For 9 crystals of space group Pmmm, the density and mean nearest-neighbour distance were calculated with SevenNet-l3i5+D3(BJ), using SevenNet, and the results are collected in the following table. Of the quantities listed, only the mean atomic mass is obtained from the formula rather than from the calculations.

\begin{tabular}{lrrr}
\hline
crystal & density (g/cm³) & mean atomic mass (u) & mean nearest-neighbour distance (Å) \\
\hline
Mg3ZnF8 & 3.555 & 24.2 & 1.998 \\
Si3SnO8 & 5.068 & 27.6 & 1.806 \\
Mg3CdF8 & 3.780 & 28.1 & 2.019 \\
SrCaTiMnO6 & 4.771 & 32.6 & 2.069 \\
KZr2AlO6 & 3.899 & 34.5 & 2.035 \\
Mg3HgF8 & 4.623 & 35.5 & 2.024 \\
RbHf2AlSO5 & 5.936 & 58.1 & 2.098 \\
BaSrZrHfO6 & 6.734 & 59.1 & 2.251 \\
BaZrHfPbO6 & 8.047 & 71.0 & 2.257 \\
\hline
\end{tabular}

The highest density is found for BaZrHfPbO6 and the lowest for Mg3ZnF8. On the whole, the crystals with the higher density are also those with the higher mean atomic mass. Not every pair follows this pattern. For Si3SnO8 the density is 5.068 g/cm³ and for KZr2AlO6 it is 3.899 g/cm³, so Si3SnO8 has the higher density, yet the mean atomic mass of Si3SnO8, 27.6 u, is lower than the 34.5 u of KZr2AlO6. The volume per atom of KZr2AlO6 is 14.673 Å³, whereas that of Si3SnO8 is 9.037 Å³. This difference outweighs the heavier atoms of KZr2AlO6 and makes it the less dense crystal. Along Mg3ZnF8 3.555 g/cm³, Mg3CdF8 3.780 g/cm³, Mg3HgF8 4.623 g/cm³, where one element descends its group, the density rises steadily. The 3 crystals that contain hafnium have a mean density of 6.906 g/cm³, while the others have one of 4.283 g/cm³.